# Crystals of space group P4mm, calculated Debye temperature, effective electron mass and elastic constant C11

Calculations with PBEsol in VASP were carried out for 13 crystals of space group P4mm. The table lists the resulting Debye temperature, effective electron mass and elastic constant C11. It was not determined here whether each crystal could actually be produced. Some existed only as calculated structures.

```
crystal    elastic Debye temperature (K)  electron mass (mₑ)  C11 (GPa)
K2Ag2TeSe                         179.85                 0.1         56
Na2Zn2SeC                         282.85                 0.1         99
BaCa2AsP                          175.43                 0.3         55
CsKIBr                            110.03                 0.4         20
CsRbICl                           109.25                 0.4         20
Ba2TiPbO6                         436.70                 0.4        259
BaTaNO2                           461.20                 0.5        366
SrTaNO2                           476.25                 0.5        381
Ba2TiSnO6                         523.15                 0.5        303
CaTaNO2                           424.27                 0.5        333
Sr2H2BrCl                         289.15                 0.5         78
Ba2HfTiO6                         513.32                 0.6        317
CsKHCl                            158.63                 0.8         24
```

A higher Debye temperature mostly went together with a higher elastic constant C11. Against the tendency, Ba2TiSnO6 shows a higher Debye temperature than BaTaNO2 (523.15 K vs. 461.20 K), while its elastic constant C11 is lower (303 GPa vs. 366 GPa). The highest Debye temperature in the table belonged to Ba2TiSnO6, at 523.15 K, and the lowest to CsRbICl, at 109.25 K. Replacing one element by the next one down its group did not change the Debye temperature in one direction (CaTaNO2 424.27 K, SrTaNO2 476.25 K, BaTaNO2 461.20 K).